Calculated effective electron mass and minimum direct gap of 16 crystals of three elements are given below. Method: LDA. Program: SIESTA. All crystal structures come from a prior relaxation with PBEsol. The mean atomic mass is not a calculated result. It follows from the formula.

```
crystal   structure  mean atomic mass (u)  electron mass (mₑ)  minimum direct gap (eV)
MgZn2O3        P3m1                  33.8               0.237                      1.4
LiAgTe         Pnma                  80.8               0.304                      0.5
Zn3PbTe4     P6_3mc                 114.2               0.155                      1.1
TaAlO4         Pbcn                  45.3               0.843                      3.2
TaAlO4         P2_1                  45.3               2.216                      3.0
CsNa3O2        C2/m                  39.0               0.324                      1.3
Sc3In5N8      P-42m                  51.3               0.274                      1.3
ZnTl3Cl5     I4/mcm                  95.1               0.773                      3.1
Si2PbC3      P6_3mc                  49.9               0.593                      1.5
SnSiO4        I-4m2                  35.1               0.324                      2.5
GaIn3O6          R3                  51.0               0.160                      1.4
SiP2O7       P6_3/m                  20.2               0.702                      6.0
Hf2Pb3S7     I4/mmm                 100.2               0.257                      1.0
HfSnS4          I-4                  70.9               0.598                      1.5
In6WO12         R-3                  56.0               0.243                      2.1
Hf3SiO8        Amm2                  57.6               0.800                      3.5
```

As a tendency, effective electron mass is larger in crystals whose minimum direct gap is larger. One exception: GaIn3O6, with minimum direct gap 1.4 eV, has an effective electron mass of 0.160 mₑ, while LiAgTe, with minimum direct gap 0.5 eV, has 0.304 mₑ. So GaIn3O6 has the larger minimum direct gap but its effective electron mass is smaller. Minimum direct gap: maximum 6.0 eV (SiP2O7), minimum 0.5 eV (LiAgTe).